The following data cover 7 point defects in crystals that contain zirconium. For each crystal they give the defect formation energy and gap between filled and empty levels, calculated with PBEsol in the unnamed code.

```
crystal      crystal structure                                      defect  defect formation energy (eV)  gap between filled and empty levels (eV)
ZrSeS                        –          S vacancy, sheet, cell of 35 atoms                         2.736                                      0.00
Ce2ZrS6                  P-3m1                Ce vacancy, cell of 35 atoms                         8.170                                      0.00
ZrHf2Ni4Sb4              I-42m           Sb interstitial, cell of 34 atoms                         1.581                                      0.00
ScZrAgS4                  Imma                Zr vacancy, cell of 27 atoms                         8.506                                      0.00
ZrHfTi2O8                   Cm  Ti vacancy (site 1 of 2), cell of 35 atoms                        16.254                                      0.12
ZrO2                  P4_2/mnm                 O vacancy, cell of 23 atoms                         6.843                                      0.56
ZrHf2SeS5                    –  Hf-on-Zr antisite, sheet, cell of 36 atoms                        −0.021                                      0.93
```

The Ti vacancy in ZrHfTi2O8 shows the highest defect formation energy in the table, with 16.254 eV. The Hf-on-Zr antisite in ZrHf2SeS5 lies at the other end, with −0.021 eV. Knowing the gap between filled and empty levels of a crystal in this table says little about its defect formation energy.

Only neutral defects are treated. The reference for the exchanged atoms is the pure elements.